**Exercise: band gaps of crystals that contain zirconium**

Below are 12 crystals that contain zirconium. Their band gaps were computed at the PBE level with GPAW 26.7.0. The geometries used here come from an earlier relaxation with PBEsol. The calculations do not produce the mean atomic mass. That value is fixed by the composition of each crystal. Keep in mind that PBE tends to give band gaps below the measured values. These results do not show which crystals can actually be made. Some of the crystals are known only from calculations.

| crystal | structure | mean atomic mass (u) | band gap (eV) |
|---|---|---|---|
| ZrSiGeN4 | Pm | 35.42 | 2.122 |
| Zr3TiO8 | I-42m | 37.46 | 3.437 |
| ZrO2 | Pnma | 41.07 | 4.077 |
| Zr2HfSiO8 | Pmm2 | 43.08 | 1.733 |
| ZrNb2Mo3C6 | P2/m | 53.08 | 0.000 |
| ZrHf6TiO16 | Amm2 | 61.08 | 3.391 |
| PbZrO3 | Cmcm | 69.28 | 2.070 |
| ZrNi | Cmcm | 74.96 | 0.000 |
| ZrWN2 | P-6m2 | 75.77 | 0.000 |
| Zr3HfSe8 | P-43m | 90.33 | 0.497 |
| ZrHfW2C2 | P3m1 | 110.24 | 0.000 |
| ZrTe2 | CdI2 type | 115.47 | 0.000 |

- We now average the band gap over two groups. For the 5 crystals that contain oxygen, the mean is 2.942 eV. For all others it is 0.374 eV.
- A tendency appears when we sort by the band gap. As the band gap becomes larger, the mean atomic mass mostly becomes lower.
- An exception to the trend: Zr3HfSe8 has a larger band gap than ZrNb2Mo3C6 (0.497 eV against 0.000 eV), but a higher mean atomic mass (90.33 u against 53.08 u).